### The mean nearest-neighbour distance and band gap of films with (010) faces

In this example, VASP and r2SCAN were used to calculate the mean nearest-neighbour distance and band gap for 13 films with (010) faces, and the results are collected in the table below.

| crystal | crystal structure | film | mean nearest-neighbour distance (Å) | band gap (eV) |
|---|---|---|---|---|
| Zn2BeSeS2(010) | Imm2 | 5.6 Å | 2.185 | 2.7 |
| Al2GaInTe3Se(010) | Immm | 8.8 Å | 2.841 | 0.0 |
| CsO(010) | Immm | 9.5 Å | 2.205 | 1.6 |
| ZrNi(010) | Cmcm | 14.8 Å | 2.628 | 0.0 |
| In2O3(010) | Pbcn | 11.1 Å | 2.116 | 0.7 |
| PdGe(010) | Pnma | 7.0 Å | 2.458 | 0.0 |
| HfNb2MoC4(010) | C2/m | 7.9 Å | 2.115 | 0.0 |
| ZrGeO4(010) | Cmmm | 13.4 Å | 1.924 | 1.8 |
| TaNbAs4(010) | Cm | 8.4 Å | 2.560 | 0.0 |
| Al3Ga3Sb2As3P(010) | Cm | 6.1 Å | 2.452 | 0.6 |
| Zr2HfTiO8(010) | Cmmm | 6.8 Å | 1.951 | 3.9 |
| Ga4InP5(010) | Cm | 7.8 Å | 2.350 | 1.5 |
| NaMoO3F(010) | P2_1/m | 3.7 Å | 1.866 | 4.2 |

Among these crystals, Al2GaInTe3Se(010) has the largest mean nearest-neighbour distance (2.841 Å). The smallest value, 1.866 Å, is found for NaMoO3F(010). Next, compare mean nearest-neighbour distance and band gap. In this table, a larger mean nearest-neighbour distance usually goes along with a smaller band gap. Exceptions do occur, such as Ga4InP5(010) compared with HfNb2MoC4(010). With 2.350 Å against 2.115 Å, Ga4InP5(010) has the larger mean nearest-neighbour distance, but its band gap (1.5 eV) is larger than that of HfNb2MoC4(010) (0.0 eV). A second exception appears when we compare CsO(010) with In2O3(010). Of the two, CsO(010) has the larger mean nearest-neighbour distance (2.205 Å against 2.116 Å), yet its band gap is larger than that of In2O3(010) (1.6 eV against 0.7 eV). Even with almost the same mean nearest-neighbour distance, 1.924 Å for ZrGeO4(010) and 1.951 Å for Zr2HfTiO8(010), these two crystals differ clearly in band gap, at 1.8 eV and 3.9 eV.